Crystals that contain tin: mean nearest-neighbour distance and density

The table lists 7 crystals that contain tin with their mean nearest-neighbour distance and density, calculated with PET-OMat-S in UPET.

| crystal | mean nearest-neighbour distance (Å) | density (g/cm³) |
|---|---|---|
| CdSn4Te2S3 (R3m) | 2.913 | 5.7 |
| GaCuSn (I4mm) | 2.733 | 7.4 |
| Ti2NiSn (Ama2) | 2.590 | 6.9 |
| Si5Sn2Pb (Cmm2) | 2.504 | 4.6 |
| Ti2Si3Sn2C3 (P3m1) | 2.111 | 4.8 |
| Si2GeSnC4 (Pm) | 1.936 | 5.0 |
| Si5SnC6 (R3) | 1.915 | 4.0 |

GaCuSn has the highest density (7.4 g/cm³) and Si5SnC6 the lowest density (4.0 g/cm³). A higher density tends to go with a larger mean nearest-neighbour distance, though not in every case. An exception is Si2GeSnC4: its density is higher than that of Si5Sn2Pb (5.0 g/cm³ against 4.6 g/cm³), yet its mean nearest-neighbour distance is smaller (1.936 Å against 2.504 Å). Mean density: 4.6 g/cm³ for the 4 crystals that contain silicon, 6.7 g/cm³ for all others.